Data on distance to the site's neighbours, change in volume per atom and substitution energy for indium-doped crystals

This table gives the distance to the site's neighbours, change in volume per atom and substitution energy of 8 indium-doped crystals. Every value was computed with SevenNet-0 using SevenNet 0.13.0.

\begin{tabular}{lrrrrr}
\hline
crystal & crystal structure & defect & mean distance to neighbours (Å) & change in volume (\%) & substitution energy (eV) \\
\hline
Mg2ZnO3 & C2/c & In-doped, cell of 36 atoms & 2.22 & 3.31 & 1.919 \\
MgO & rock salt & In-doped, cell of 32 atoms & 2.31 & 4.72 & 4.942 \\
WN & P6\_3/mmc & In-doped, cell of 32 atoms & 2.33 & 0.75 & 1.764 \\
Ge & P6\_3/mmc & In-doped, cell of 32 atoms & 2.62 & 1.67 & 0.404 \\
MnPt3 & Cu3Au type & In-doped, cell of 32 atoms & 2.84 & 1.03 & -0.059 \\
Ru4Si3Ge & R3 & In-doped, cell of 32 atoms & 2.84 & 1.19 & 0.884 \\
Sn3PbTe4 & Cmmm & In-doped, cell of 32 atoms & 3.17 & -0.23 & 0.034 \\
CaHg & CsCl type & In-doped, cell of 32 atoms & 3.30 & 0.40 & 0.145 \\
\hline
\end{tabular}

In general, a larger change in volume per atom goes with a smaller distance to the site's neighbours in this table. Consider In-doped Ru4Si3Ge and In-doped WN. Although the change in volume per atom of In-doped Ru4Si3Ge is larger (1.19 % against 0.75 %), its distance to the site's neighbours is larger: 2.84 Å against 2.33 Å. In-doped MgO has the largest change in volume per atom in the table, at 4.72 %, and In-doped Sn3PbTe4 the smallest, at −0.23 %. All defects are neutral. Their energies refer to atoms exchanged with the pure elements.